**Calculated density of states near the Fermi level and net spin moment per atom for films that contain aluminium**

For 8 films that contain aluminium, the density of states near the Fermi level and net spin moment per atom were computed at the LDA level in VASP and are listed here. Structure relaxation had been done in advance, with PBE.

```
crystal        crystal structure                     film  DOS within 0.2 eV of the Fermi level (states/eV per atom)  net moment per atom (μB)
Al2CoNi(110)              P4/mmm                   10.2 Å                                                      0.612                      0.00
AlCo(10-10)                 R-3m                    6.3 Å                                                      1.097                      0.25
Al2GaCo3(100)                  –   8 Å, Ga at the surface                                                      1.112                      0.31
AlFe3(110)                 Fm-3m                    4.1 Å                                                      0.923                      1.66
Al2Co3Si(100)                  –   8 Å, Si at the surface                                                      1.096                      0.26
Ti3Al2Cu(001)               P2/m                   13.6 Å                                                      1.256                      0.00
Ti2Al3Co(010)                  –  12 Å, Co at the surface                                                      0.997                      0.00
Al2Co3Ge(100)                  –   8 Å, Ge at the surface                                                      1.111                      0.24
```

Sorting the crystals by density of states near the Fermi level did not bring the net spin moment per atom into any clear order.